# Computed volume per atom and Fermi velocity across crystals that contain antimony

Using PBE in the unnamed code, the volume per atom and Fermi velocity were calculated for 8 crystals that contain antimony, and the results are tabulated below.

```
crystal  structure  volume per atom (Å³)  mean Fermi velocity (×10⁵ m/s)
Ni3Sb         R-3m                  14.7                            1.87
Ni2WSb     Heusler                  14.5                            2.74
CoCuSbP       P3m1                  16.0                            4.96
ZnGeSb2        R3m                  29.7                            4.99
MoSb       WC type                  20.0                            5.09
AlGaSbN       P3m1                  18.8                            8.58
GaInSb2       C2/m                  26.1                            9.56
InSb          Immm                  28.2                           11.56
```

Where the volume per atom is larger, the Fermi velocity is mostly higher too. ZnGeSb2 and AlGaSbN run against this: ZnGeSb2 has the larger volume per atom (29.7 Å³ against 18.8 Å³), yet its Fermi velocity is lower, 4.99 ×10⁵ m/s against 8.58 ×10⁵ m/s.